# Crystals that contain tungsten: mean nearest-neighbour distance and density of states near the Fermi level

This table gives calculated values of the mean nearest-neighbour distance and density of states near the Fermi level for 11 crystals that contain tungsten. The calculations used PBEsol as implemented in VASP. Not all of these crystals have necessarily been made. Such calculations cannot tell which can be, and some exist only on paper.

| crystal | structure | mean nearest-neighbour distance (Å) | DOS within 0.2 eV of the Fermi level (states/eV per atom) |
|---|---|---|---|
| TiWB3 | Cmcm | 1.9972 | 0.373 |
| NbW2Si3Ge3 | I4mm | 2.6507 | 0.251 |
| HfWN2 | P4/mmm | 2.1973 | 0.497 |
| Nb3WMo3 | R3m | 2.6897 | 0.840 |
| TaAlW5Mo | R3m | 2.7026 | 0.654 |
| ZrHf2WN4 | P2/m | 2.2129 | 0.294 |
| W4N3 | I4/mmm | 2.1163 | 0.665 |
| WSbAs3 | R-3c | 2.5533 | 0.482 |
| Ta2WMo2C5 | P3m1 | 2.1936 | 0.408 |
| WMo | R-3m | 2.7220 | 0.775 |
| TaW6 | R-3 | 2.7282 | 0.368 |

Among these crystals, the density of states near the Fermi level is highest for Nb3WMo3 and lowest for NbW2Si3Ge3, at 0.840 states/eV per atom and 0.251 states/eV per atom respectively. There is no obvious connection here between the density of states near the Fermi level and the mean nearest-neighbour distance.